Table of mean nearest-neighbour distance, maximum zone-centre phonon frequency without LO shift and minimum optical phonon frequency for crystals that contain indium

Below are the mean nearest-neighbour distance, maximum zone-centre phonon frequency without LO shift and minimum optical phonon frequency of 14 crystals that contain indium. All values were calculated with PET-OMAD-S using UPET.

```
crystal          structure  mean nearest-neighbour distance (Å)  max. phonon at Γ, no LO shift (cm⁻¹)  min. optical phonon at Γ (cm⁻¹)
InSe                I4/mcm                                 2.80                                229.81                              −31
ZnInGe        half-Heusler                                 2.78                                134.01                               83
In8SbAs6P             Pmm2                                 2.62                                296.38                               44
Ga5In2Sb5P2             Cm                                 2.53                                321.91                               32
Al2Ga2InAs5            R3m                                 2.47                                358.96                               36
AlInAsP               Pmm2                                 2.45                                397.00                               74
AlIn2P3               Imm2                                 2.42                                412.04                               65
Al2In2SbAs2N          Pmm2                                 2.32                                459.75                               47
InWO2                 R-3m                                 2.30                                572.86                              −42
ScInPN                P3m1                                 2.25                                466.34                               87
YSc4InN6              C2/m                                 2.22                                613.86                              134
GaInN2                R-3m                                 2.19                                531.75                              129
GaIn2N3               Imm2                                 2.02                                607.66                              101
Al2GaIn2N5           I-4m2                                 1.99                                727.50                               84
```

Where the mean nearest-neighbour distance is larger, the maximum zone-centre phonon frequency without LO shift is usually lower. The trend does not hold for InSe compared with ZnInGe. With 2.80 Å against 2.78 Å, InSe has the larger mean nearest-neighbour distance, but its maximum zone-centre phonon frequency without LO shift of 229.81 cm⁻¹ is higher than that of ZnInGe, which is 134.01 cm⁻¹. The mean nearest-neighbour distance ranges from 1.99 Å for Al2GaIn2N5 up to 2.80 Å for InSe. A quick reading guide for the phonon table: negative values mark imaginary frequencies. Where one appears, the structure is not stable in this form.